# Gap between filled and empty levels and defect formation energy computed for point defects in crystals that contain bismuth

For 12 point defects in crystals that contain bismuth, gap between filled and empty levels and defect formation energy were calculated with PBE using VASP and are tabulated below.

```
crystal,crystal structure,defect,gap between filled and empty levels (eV),defect formation energy (eV)
SnBiSbTe4,–,"Bi-on-Sb antisite, sheet, cell of 28 atoms",0.746,-0.28
Bi2Sb2Te3Se3,–,"Se vacancy (next to 3 Bi and 3 Sb), sheet, cell of 19 atoms",0.519,1.81
BiFeO3,R3c,"Bi-on-Fe antisite, cell of 30 atoms",0.407,2.04
Bi2Sb2Te5Se,Cm,"Te vacancy (site 3 of 5), cell of 29 atoms",0.362,1.35
Li2BiAsO6,R3,"Bi interstitial, cell of 41 atoms",0.233,-0.70
Li6LaYBi4,P2/m,"Li interstitial, cell of 25 atoms",0.000,0.65
LuBi2ClO4,P4/mmm,"Bi interstitial, cell of 33 atoms",0.000,4.96
Al5BiSb4,I-4m2,"Bi interstitial, cell of 51 atoms",0.000,2.98
Bi3Sb5,R3m,"Bi vacancy, cell of 31 atoms",0.000,1.58
CsBi,P2_1/c,"Cs interstitial, cell of 33 atoms",0.000,0.61
BiSb3Te3S3,–,"Sb-on-S antisite (next to 2 Bi and 1 Sb), sheet, cell of 20 atoms",0.000,1.14
BiSbTe2Se,–,"Bi vacancy, sheet, cell of 19 atoms",0.000,1.97
```

These entries show no clear dependence of the defect formation energy on the gap between filled and empty levels. The highest defect formation energy belongs to the Bi interstitial in LuBi2ClO4, at 4.96 eV. The lowest defect formation energy belongs to the Bi interstitial in Li2BiAsO6, at -0.70 eV. Only neutral defects are considered, and atoms are exchanged with the pure elements.